The transverse speed of sound, maximum zone-centre phonon frequency without LO shift, elastic constant C12 and longitudinal speed of sound of crystals that contain sulfur

The table below lists the transverse speed of sound, maximum zone-centre phonon frequency without LO shift, elastic constant C12 and longitudinal speed of sound of 10 crystals that contain sulfur, all calculated with LDA in VASP.

```
crystal              transverse speed of sound (km/s)  max. phonon at Γ, no LO shift (cm⁻¹)  C12 (GPa)  longitudinal speed of sound (km/s)
CdS (zinc blende)                                1.92                                   246       61.5                               4.311
CdHgS2 (P-4m2)                                   1.64                                   290       44.6                               3.757
ZnS (zinc blende)                                2.94                                   290       70.6                               5.610
Sn4SeS7 (R3m)                                    2.43                                   315       24.6                               4.141
ZnS (wurtzite)                                   2.89                                   348       66.0                               5.569
Mg5SeS4 (I4/mmm)                                 4.22                                   354       45.3                               7.029
Li2S (antifluorite)                              4.54                                   400       23.3                               7.327
Zn4SO7 (F-43m)                                   2.64                                   717      142.6                               6.316
Al2CS (P3m1)                                     4.79                                   742       72.2                               8.254
LiBS2 (P3m1)                                     3.06                                   935       70.0                               6.424
```

On the whole, crystals with a higher transverse speed of sound also have a higher longitudinal speed of sound, though not every pair follows this. ZnS (zinc blende) goes against this: its transverse speed of sound is higher than that of Zn4SO7 (2.94 km/s against 2.64 km/s), yet its longitudinal speed of sound is lower (5.610 km/s against 6.316 km/s). Looking down the transverse speed of sound column, the largest value belongs to Al2CS (4.79 km/s) and the smallest to CdHgS2 (1.64 km/s).